### Calculated values of gap between filled and empty levels and maximum atomic spin moment across nitrogen-doped crystals that contain oxygen

This data set lists the gap between filled and empty levels and maximum atomic spin moment of 12 nitrogen-doped crystals that contain oxygen, all calculated with PBE in SIESTA 5.4.2. The calculations start from crystal structures that had previously been relaxed with PBEsol.

```
crystal    crystal structure                     defect  gap between filled and empty levels (eV)  max. spin moment of an atom (μB)
Si2CO6                    C2  N-doped, cell of 54 atoms                                       1.1                              0.28
Nb2O5                   Pbam  N-doped, cell of 28 atoms                                       0.9                              0.62
MgZnO2                  P3m1  N-doped, cell of 36 atoms                                       0.0                              0.68
NaAlH2CO5               Imma  N-doped, cell of 40 atoms                                       1.1                              0.70
Ta2O5                   Cmmm  N-doped, cell of 28 atoms                                       0.7                              0.67
LiInO2                  R-3m  N-doped, cell of 28 atoms                                       0.4                              0.62
Ca2GeO4               P2_1/c  N-doped, cell of 28 atoms                                       0.6                              0.73
AlGaO3                    R3  N-doped, cell of 40 atoms                                       1.1                              0.63
ZnO                 wurtzite  N-doped, cell of 36 atoms                                       0.0                              0.34
Zr2HfGeO8                I-4  N-doped, cell of 24 atoms                                       1.1                              0.75
SiO2                  rutile  N-doped, cell of 24 atoms                                       0.8                              0.76
Al2O3                   R-3c  N-doped, cell of 40 atoms                                       1.1                              0.65
```

The maximum atomic spin moment ranges from 0.28 μB for N-doped Si2CO6 up to 0.76 μB for N-doped SiO2. No clear trend connects the gap between filled and empty levels with the maximum atomic spin moment here.